Computed mean nearest-neighbour distance and longitudinal speed of sound for crystals that contain antimony

We ran PET-OMAD-S in UPET on 13 crystals that contain antimony. What came out is the mean nearest-neighbour distance and longitudinal speed of sound you see in the table.

```
crystal        structure  mean nearest-neighbour distance (Å)  longitudinal speed of sound (km/s)
Al3Ga3Sb2As3P         Cm                                2.448                               4.887
Al2GaSbAs2            Cm                                2.490                               4.877
GaIn3SbAs2P           Pm                                2.533                               4.023
Al3Ga3Sb5P            Cm                                2.555                               4.385
Cu3SbTe4           I-42m                                2.577                               3.529
Al2Ga5In3Sb10         Pm                                2.672                               3.826
GaInSb2              R3m                                2.695                               3.633
AlGaIn2Sb4           I-4                                2.697                               3.756
AlIn3Sb4            P3m1                                2.759                               3.631
GaIn4Sb5             R3m                                2.768                               3.513
Li2YSbTe2Se2        P2/m                                2.846                               3.514
Sc4Sb3As           Pm-3m                                2.859                               4.772
In2AuSb2             P-1                                2.868                               2.808
```

For the longitudinal speed of sound, the two ends are Al3Ga3Sb2As3P at 4.887 km/s and In2AuSb2 at 2.808 km/s. The mean nearest-neighbour distance and the longitudinal speed of sound mostly pull in opposite directions. The crystals with the larger mean nearest-neighbour distance tend to have the lower longitudinal speed of sound. The trend isn't perfect. Compare Sc4Sb3As with Cu3SbTe4. Mean nearest-neighbour distance: 2.859 Å and 2.577 Å. Longitudinal speed of sound: 4.772 km/s and 3.529 km/s. So Sc4Sb3As has the larger mean nearest-neighbour distance, but its longitudinal speed of sound is higher. Here's a pair worth a look. Mean nearest-neighbour distance: 2.846 Å for Li2YSbTe2Se2, 2.859 Å for Sc4Sb3As. Close. Longitudinal speed of sound: 3.514 km/s and 4.772 km/s. Not close. Split the table. The 4 crystals that contain arsenic have a mean longitudinal speed of sound of 4.640 km/s. The others have 3.622 km/s.